## Calculated surface energy, electron affinity and band gap for films that contain sulfur

Entries: 15 films that contain sulfur. Columns: surface energy, electron affinity and band gap, as calculated with PBE in SIESTA.

\begin{tabular}{lrrrrr}
\hline
crystal & crystal structure & film & surface energy (J/m²) & electron affinity (eV) & band gap (eV) \\
\hline
CdPb3S4(11-20) & R-3m & 6.2 Å & 0.5 & 4.24 & 0.437 \\
MgMnS2(010) & Cm & 5.5 Å & 0.7 & 3.94 & 0.444 \\
GaCuSeS(11-20) & P3m1 & 7.9 Å & 0.1 & 4.33 & 0.607 \\
PtSiS(001) & P2\_13 & 5.8 Å & 0.4 & 4.62 & 0.961 \\
BaAg2S2(11-20) & P-3m1 & 8.8 Å & 0.5 & 2.63 & 1.263 \\
AlGaS3(001) & C2/m & 20.6 Å & 0.6 & 4.97 & 1.306 \\
Pb5SeS4(11-20) & R-3m & 8.6 Å & 0.3 & 3.18 & 1.324 \\
GaCuS2(110) & I-42d & 7.6 Å & 0.5 & 3.80 & 1.586 \\
Bi2SO2(101) & I4/mmm & 3.7 Å & 0.4 & 3.45 & 1.668 \\
Zn3Cd2Te2S3(11-20) & R3m & 6.3 Å & 0.2 & 3.56 & 1.909 \\
Ag2S(010) & Cmcm & 7.4 Å & 0.2 & 3.71 & 1.963 \\
Na2S(110) & antifluorite & 9.3 Å & 0.4 & 1.87 & 2.322 \\
AgGaS2(110) & I-42d & 4.1 Å & 0.3 & 3.68 & 2.613 \\
Sr2SO(11-20) & R-3m & 3.9 Å & 0.6 & 1.07 & 2.831 \\
MgZn3Te2S2(11-20) & P3m1 & 4.2 Å & 0.3 & 2.64 & 3.140 \\
\hline
\end{tabular}

- Where the band gap is larger, the electron affinity is smaller in most cases.
- Ag2S(010) and BaAg2S2(11-20) run against this: Ag2S(010) has the larger band gap (1.963 eV against 1.263 eV), yet its electron affinity is larger, 3.71 eV against 2.63 eV.
- AlGaS3(001) and Pb5SeS4(11-20) have nearly the same band gap (1.306 eV and 1.324 eV), but their electron affinity differs clearly: 4.97 eV against 3.18 eV.